The 7 point defects in crystals that contain gallium in this table are compared by distance to the site's neighbours, change in volume per atom and substitution energy. The calculations used PBE and were run in VASP.

| crystal | crystal structure | defect | mean distance to neighbours (Å) | change in volume (%) | substitution energy (eV) |
|---|---|---|---|---|---|
| Al5GaP3N3 | Cm | Ge-doped, cell of 36 atoms | 2.15 | 1.461 | 3.04 |
| AlGa2SbP2 | P3m1 | Sn-doped, cell of 24 atoms | 2.59 | 2.562 | 1.50 |
| GaInCu2Se4 | I-4 | Ge-doped, cell of 32 atoms | 2.59 | 0.916 | 1.31 |
| GaB2P3 | I-4m2 | S-doped, cell of 30 atoms | 2.06 | -0.038 | 0.93 |
| GaSb | zinc blende | Zn-doped, cell of 32 atoms | 2.65 | -0.425 | 0.27 |
| GaInSb2 | P-4m2 | Zn-doped, cell of 32 atoms | 2.68 | -0.405 | 0.27 |
| Ga4InN5 | R3m | Si-doped, cell of 30 atoms | 1.81 | -0.433 | -0.30 |

Crystals with a higher substitution energy tend to have a larger change in volume per atom. Compare Ge-doped Al5GaP3N3 (substitution energy 3.04 eV, change in volume per atom 1.461 %) with Sn-doped AlGa2SbP2 (substitution energy 1.50 eV, change in volume per atom 2.562 %). The substitution energy is higher for Ge-doped Al5GaP3N3, but the change in volume per atom is smaller, contrary to the tendency. The substitution energy ranges from -0.30 eV for Si-doped Ga4InN5 to 3.04 eV for Ge-doped Al5GaP3N3. Energies of the defects refer to the neutral state and to exchange of atoms with the pure elements.